Below are calculated values of the formation energy and basal-plane phonon-limited resistivity at 300 K for 12 crystals that contain aluminium, obtained with PBEsol in the unnamed code.

```
crystal            formation energy (eV/atom)  basal-plane phonon-limited resistivity at 300 K (μΩ cm)
Al2CuIr (P4/mmm)                      -0.5744                                                     12.3
TiTaAlRh (P4mm)                       -0.4516                                                     38.7
Ti2AlC (R3m)                          -0.7467                                                      9.6
Ti4Al2CN (P-3m1)                      -1.0267                                                     25.1
AlGaNi2 (P4/mmm)                      -0.5475                                                      7.3
Al3NiCu2 (P4/mmm)                     -0.3652                                                      7.7
Zr4AlSiN2 (P-6m2)                     -1.2524                                                     25.6
TiAl5Ir (P4/mmm)                      -0.5325                                                     19.4
Ta2Al5Rh (P4/mmm)                     -0.2566                                                     72.6
Al5Ni (I4/mcm)                        -0.2540                                                     16.1
TiNbAl2 (I4/mmm)                      -0.3878                                                     25.2
HfAl3 (I4/mmm)                        -0.4047                                                      9.6
```

At one end of the range sits Ta2Al5Rh, whose basal-plane phonon-limited resistivity at 300 K is 72.6 μΩ cm, and at the other end sits AlGaNi2, with 7.3 μΩ cm. Across this set, knowing the formation energy of a crystal says little about its basal-plane phonon-limited resistivity at 300 K.